The table below lists the bulk modulus, density, Poisson's ratio and Young's modulus of 17 crystals of space group P1, calculated with MACE-MPA-0 in MACE 0.3.16.

```
crystal      bulk modulus (GPa)  density (g/cm³)  Poisson's ratio  Young's modulus (GPa)
ZrHf2SnO8                 190.1              8.0             0.31                    218
TaSbO5                    181.6              6.4             0.31                    212
Y2Sc2InN5                 173.0              5.7             0.22                    288
Zr3Hf3O2                  153.7              9.8             0.33                    153
ZrTiV2O8                  152.0              4.6             0.32                    166
Al3Pd2Pt2Ge               149.5             10.6             0.34                    144
ScAlGa2O6                 142.0              4.6             0.32                    155
MgZn3Cd2O6                105.1              5.4             0.37                     83
PdPt3Te7Se                 70.9              9.4             0.34                     67
Zn3Al6In                   61.0              4.5             0.41                     33
Ba4Si3GeO12                52.1              4.4             0.27                     71
MnReSb8                    48.2              7.6             0.26                     69
ZnAl6In3                   47.5              4.7             0.41                     25
AlCd2AgTe4                 34.2              5.2             0.35                     30
K8TiPbO8                   33.9              3.1             0.32                     37
Si3SnO8                    31.3              2.4             0.28                     40
RbK3Sn2I12                  8.4              4.0             0.37                      7
```

As a rule, the density and the bulk modulus go up together here, though not in every case. It does not hold for MnReSb8 and ZrTiV2O8. Here the crystal with the higher density, MnReSb8 (7.6 g/cm³ against 4.6 g/cm³), is also the one whose bulk modulus is lower (48.2 GPa against 152.0 GPa). The same break in the trend shows up for Al3Pd2Pt2Ge and TaSbO5. Although Al3Pd2Pt2Ge has the higher density of the two (10.6 g/cm³ versus 6.4 g/cm³), its bulk modulus (149.5 GPa) is lower than that of TaSbO5 (181.6 GPa). The density ranges from 2.4 g/cm³ for Si3SnO8 up to 10.6 g/cm³ for Al3Pd2Pt2Ge.